Listed here are maximum gap near the Fermi level and maximum atomic spin moment for 9 point defects in crystals that contain oxygen. The values were obtained from calculations with LDA in VASP. The geometries used here were obtained from an earlier relaxation with HSE06.

```
crystal    crystal structure                      defect  max. gap near the Fermi level (eV)  max. spin moment of an atom (μB)
ZrSiO4              I4_1/amd  Bi-doped, cell of 48 atoms                               2.517                               0.2
MgSiO3                  C2/c  Bi-doped, cell of 40 atoms                               3.171                               0.2
Al2O3                   Pbcn  Hg-doped, cell of 40 atoms                               3.624                               0.2
AlWO4                   C2/m  Br-doped, cell of 36 atoms                               0.700                               0.3
BeO                 P4_2/mnm  Au-doped, cell of 64 atoms                               3.812                               0.5
Na3InP2O8               C2/m  Sn-doped, cell of 56 atoms                               2.714                               0.5
NbAlO4                  C2/m  Sn-doped, cell of 36 atoms                               3.470                               0.6
ScTaO4                  P2/c                      25% Ir                               1.881                               1.0
Si2N2O                Cmc2_1  Co-doped, cell of 40 atoms                               2.935                               2.9
```

No clear relation between the maximum atomic spin moment and the maximum gap near the Fermi level is seen in this table. At the top of the range in maximum gap near the Fermi level stands Au-doped BeO with 3.812 eV. At the bottom stands Br-doped AlWO4 with 0.700 eV.